The following table contains calculated values of net spin moments per atom for 8 crystals of space group Cmc2_1. The calculations were carried out in VASP 6.6.1 with r2SCAN. The crystal structures used here had been relaxed beforehand with a different method, PBE+U. Unlike the other values, the mean atomic mass is not a calculated result. It is taken from the formula.

| crystal | mean atomic mass (u) | net moment per atom (μB) |
|---|---|---|
| Lu2Mn2BiO7 | 65.07 | 0.000 |
| VCd2AsO6 | 44.67 | 0.000 |
| VCd2SbO6 | 49.35 | 0.000 |
| VCd2BiO6 | 58.07 | 0.001 |
| Mg2NiOF4 | 24.91 | 0.250 |
| Na2MnOF4 | 24.11 | 0.375 |
| SrNb2Cr2O9 | 37.24 | 0.429 |
| TiMn3Ag2O8 | 39.74 | 0.786 |

In general, the net spin moment per atom tends to be smaller where the mean atomic mass is higher. This is a tendency, not a strict rule. Not all crystals follow the trend, as VCd2BiO6 and VCd2AsO6 show. The mean atomic mass is higher for VCd2BiO6 (58.07 u versus 44.67 u), but the net spin moment per atom of VCd2BiO6, 0.001 μB, is larger than that of VCd2AsO6, 0.000 μB. A further exception is found for TiMn3Ag2O8 and Mg2NiOF4. The higher mean atomic mass is held by TiMn3Ag2O8 (39.74 u against 24.91 u), yet its net spin moment per atom is larger: 0.786 μB compared with 0.250 μB for Mg2NiOF4.